This table lists the maximum atomic spin moment, maximum gap near the Fermi level and distance to the site's neighbours of 6 point defects in crystals that contain cadmium, calculated with r2SCAN in VASP.

```
crystal	crystal structure	defect	max. spin moment of an atom (μB)	max. gap near the Fermi level (eV)	mean distance to neighbours (Å)
ZnCdSe2	P3m1	As-doped, cell of 36 atoms	0.2	0.842	2.5324
ZnCdO2	R3m	Ag-doped, cell of 28 atoms	0.3	0.209	2.2027
CsCdBr3	cubic perovskite	25% Au	0.4	0.341	2.7664
CdCl2	–	8.33% Sb, sheet	0.4	2.975	2.8422
Ca3CdO4	Cmmm	P-doped, cell of 32 atoms	0.3	1.727	2.6141
Zn2CdO3	Cm	12.5% Mn	4.4	0.257	2.0242
```

The maximum gap near the Fermi level and the distance to the site's neighbours broadly increase together: where the maximum gap near the Fermi level is larger, the distance to the site's neighbours is usually larger. The tendency does not hold for As-doped ZnCdSe2 and CsCdBr3 with 25% Au. Although the maximum gap near the Fermi level of As-doped ZnCdSe2 is larger (0.842 eV compared with 0.341 eV), its distance to the site's neighbours, 2.5324 Å, is smaller than that of CsCdBr3 with 25% Au, 2.7664 Å. The 3 crystals that contain zinc have a mean maximum gap near the Fermi level of 0.436 eV, compared with 1.681 eV for the others.